The table lists the mean nearest-neighbour distance and maximum zone-centre phonon frequency without LO shift of 8 crystals of space group P4mm, calculated with PET-OMat-S in UPET 0.3.1.

| crystal | mean nearest-neighbour distance (Å) | max. phonon at Γ, no LO shift (cm⁻¹) |
|---|---|---|
| Ta3VO10 | 1.8761 | 1037.25 |
| Al3NiAgIr | 2.5844 | 372.16 |
| Y2AlCo2As | 2.5911 | 334.79 |
| CoPd3Si2Ge2 | 2.4886 | 307.05 |
| TiNb2CoCu6 | 2.5215 | 269.43 |
| Ni3Pt2Ru3 | 2.6092 | 231.95 |
| CuIrMo2 | 2.6441 | 212.75 |
| ZrTaCu2 | 2.7178 | 212.32 |

Mean nearest-neighbour distance and maximum zone-centre phonon frequency without LO shift are negatively correlated in this set: crystals whose mean nearest-neighbour distance is larger mostly have a lower maximum zone-centre phonon frequency without LO shift. One exception concerns Al3NiAgIr and CoPd3Si2Ge2. The mean nearest-neighbour distance is larger for Al3NiAgIr (2.5844 Å) than for CoPd3Si2Ge2 (2.4886 Å), whereas the maximum zone-centre phonon frequency without LO shift is higher for Al3NiAgIr (372.16 cm⁻¹) than for CoPd3Si2Ge2 (307.05 cm⁻¹). Y2AlCo2As and TiNb2CoCu6 form another such case. With 2.5911 Å, Y2AlCo2As has a larger mean nearest-neighbour distance than TiNb2CoCu6 with 2.5215 Å, but its maximum zone-centre phonon frequency without LO shift is higher, at 334.79 cm⁻¹ against 269.43 cm⁻¹.